Films that contain fluorine compared by maximum atomic spin moment, band gap, surface energy and mean nearest-neighbour distance

This table holds maximum atomic spin moment, band gap, surface energy and mean nearest-neighbour distance for 6 films that contain fluorine. The values come from r2SCAN calculations in the unnamed code.

| crystal | crystal structure | film | max. spin moment of an atom (μB) | band gap (eV) | surface energy (J/m²) | mean nearest-neighbour distance (Å) |
|---|---|---|---|---|---|---|
| LiCu2F5(001) | Cmcm | 9.7 Å | 0.77 | 0.8 | 0.4 | 1.8668 |
| MgFeF4(100) | Cmmm | 13.3 Å | 3.41 | 0.4 | 0.7 | 1.9665 |
| LiCoF4(010) | P2_1/c | 9.6 Å | 3.05 | 0.9 | 0.6 | 1.8603 |
| MnNiF6(11-20) | R-3 | 7.4 Å | 2.78 | 0.0 | 1.2 | 1.8001 |
| Cs2TlMoF6(110) | Fm-3m | 6.8 Å | 1.64 | 2.0 | 0.2 | 2.2723 |
| Sr2Fe2Se2OF2(100) | I4/mmm | 8.0 Å | 3.56 | 0.0 | 0.8 | 2.2990 |

As a rule, a higher surface energy goes with a smaller band gap in this table. Compare LiCoF4(010) and LiCu2F5(001): the surface energy is 0.6 J/m² against 0.4 J/m², the band gap 0.9 eV against 0.8 eV, so LiCoF4(010) combines a higher surface energy with a band gap that is larger.